# Computed density of states near the Fermi level and distance to the site's neighbours of copper-doped crystals that contain platinum

The following density of states near the Fermi level and distance to the site's neighbours of 7 copper-doped crystals that contain platinum were calculated with the unnamed plane-wave code at the HSE06 level.

```
crystal   crystal structure                      defect  DOS within 0.4 eV of the Fermi level (states/eV per atom)  mean distance to neighbours (Å)
Ag3Pt            Cu3Au type  Cu-doped, cell of 32 atoms                                                        0.2                             2.86
Nb3Pt                 Pm-3n  Cu-doped, cell of 32 atoms                                                        0.8                             2.83
AlPt3                P4/mbm  Cu-doped, cell of 32 atoms                                                        0.4                             2.78
PtMo3                 Pm-3n  Cu-doped, cell of 32 atoms                                                        0.7                             2.72
Ti2PdPt9             P4/mmm  Cu-doped, cell of 24 atoms                                                        0.5                             2.71
Pt5Rh                P4/mmm  Cu-doped, cell of 54 atoms                                                        1.0                             2.71
AlPt                  P2_13  Cu-doped, cell of 32 atoms                                                        0.1                             2.63
```

In this set, distances to the site's neighbours and densities of states near the Fermi level vary without any clear connection. The density of states near the Fermi level ranges from 0.1 states/eV per atom for Cu-doped AlPt to 1.0 states/eV per atom for Cu-doped Pt5Rh.